This table contains 8 sheets that contain titanium. Their mean nearest-neighbour distance and work function were not taken from experiment but calculated with PBEsol in Quantum ESPRESSO.

| crystal | mean nearest-neighbour distance (Å) | work function (eV) |
|---|---|---|
| Zr2TiWSe8 | 2.5715 | 5.045 |
| TiS2 | 2.4019 | 5.753 |
| ZrTiSe4 | 2.5740 | 5.371 |
| TiWTe4 | 2.7294 | 4.963 |
| TiMoTe2Se2 | 2.5926 | 4.683 |
| TiWTe2Se2 | 2.5791 | 4.923 |
| ZrTiSe2S2 | 2.4845 | 5.501 |
| ZrHfTiSe6 | 2.5858 | 5.225 |

Crystals with a larger mean nearest-neighbour distance tend to have a smaller work function. Against this tendency, the work function of ZrTiSe4 (5.371 eV) is larger than that of Zr2TiWSe8 (5.045 eV), even though the mean nearest-neighbour distance of ZrTiSe4 (2.5740 Å) is larger than that of Zr2TiWSe8 (2.5715 Å). Of all entries, TiS2 has the largest work function, at 5.753 eV, and TiMoTe2Se2 the smallest, at 4.683 eV. When the table is divided into the 3 crystals that contain tellurium and the rest, mean values of the work function of 4.856 eV and 5.379 eV are found.